The Fermi velocity and mean nearest-neighbour distance of 10 crystals of space group P6_3/mmc were calculated with GPAW at the PBE level and are collected in the table. The mean atomic mass follows from the formula alone and needs no calculation.

| crystal | mean atomic mass (u) | mean Fermi velocity (×10⁵ m/s) | mean nearest-neighbour distance (Å) |
|---|---|---|---|
| In | 114.82 | 11.119 | 3.3716 |
| SnP | 74.84 | 6.293 | 2.7018 |
| AlC | 19.50 | 5.028 | 2.0159 |
| Ru | 101.07 | 5.016 | 2.6795 |
| RuSi | 64.58 | 4.441 | 2.3500 |
| FeGe | 64.24 | 2.795 | 2.3600 |
| OsSi | 109.16 | 2.676 | 2.3651 |
| Pd | 106.42 | 2.247 | 2.7781 |
| CrSi | 40.04 | 2.193 | 2.3313 |
| TiSb | 84.81 | 2.092 | 2.7706 |

In most cases a crystal with a higher mean atomic mass also has a larger mean nearest-neighbour distance. One exception is OsSi, whose mean atomic mass of 109.16 u is higher than the 84.81 u of TiSb, whilst its mean nearest-neighbour distance, 2.3651 Å, is smaller than 2.7706 Å. At the top end, In reaches a mean nearest-neighbour distance of 3.3716 Å, and at the bottom end AlC has 2.0159 Å.